Below are the densities of states near the Fermi level of 18 crystals of two elements. We calculated them with PBEsol, using SIESTA. The structures were relaxed beforehand with r2SCAN. The mean atomic mass is not a calculated result. It follows directly from the formula.

| crystal | DOS within 0.2 eV of the Fermi level (states/eV per atom) | mean atomic mass (u) |
|---|---|---|
| In4Au (Ccce) | 0.39 | 131.2 |
| HfNi2 (cubic Laves) | 0.64 | 98.6 |
| AlPd7 (Fm-3m) | 1.36 | 96.5 |
| LuNi2 (cubic Laves) | 0.66 | 97.5 |
| Si7C (R3m) | 0.08 | 26.1 |
| TaNi3 (Pmmn) | 0.63 | 89.3 |
| FeNi3 (Cu3Au type) | 0.73 | 58.0 |
| FeSn (P6/mmm) | 0.78 | 87.3 |
| Ta3Mo5 (Im-3m) | 0.50 | 127.8 |
| V3Ni (Pm-3n) | 1.48 | 52.9 |
| NiB (Pnma) | 0.40 | 34.8 |
| AlAg2 (Cmcm) | 0.28 | 80.9 |
| Ti2N (CdI2 type) | 1.08 | 36.6 |
| AuSn4 (Ccce) | 0.44 | 134.4 |
| ZrAl3 (I4/mmm) | 0.27 | 43.0 |
| InAg2 (Cmcm) | 0.27 | 110.2 |
| LiC6 (P6/mmm) | 0.16 | 11.3 |
| MoP (NiAs type) | 0.44 | 63.5 |

These crystals show no clear relation between density of states near the Fermi level and mean atomic mass. V3Ni has the highest density of states near the Fermi level in the table, at 1.48 states/eV per atom. Si7C has the lowest density of states near the Fermi level, at 0.08 states/eV per atom.